### Single layers that contain selenium, energy above the bulk and minimum direct gap

The table below lists energy above the bulk and minimum direct gap for 7 single layers that contain selenium, all calculated with r2SCAN+D3(BJ) in VASP.

```
crystal,energy above the bulk (J/m²),minimum direct gap (eV)
HfPt3Te4Se4,0.42,0.77
TiSn2Se3S3,0.30,0.87
Zr2Hf3SeS9,0.33,1.40
GaTlTeSe,0.31,1.65
Bi2TeSe2,0.32,1.65
Ga4TeSe3,0.25,2.10
Ga3In3TeSe5,0.26,2.15
```

Of all crystals in the table, HfPt3Te4Se4 has the highest energy above the bulk (0.42 J/m²) and Ga4TeSe3 the lowest energy above the bulk (0.25 J/m²). In most cases the crystal with the higher energy above the bulk has the smaller minimum direct gap. Compare Bi2TeSe2 with TiSn2Se3S3: energy above the bulk is 0.32 J/m² and 0.30 J/m², minimum direct gap is 1.65 eV and 0.87 eV. So Bi2TeSe2 has the higher energy above the bulk but the larger minimum direct gap.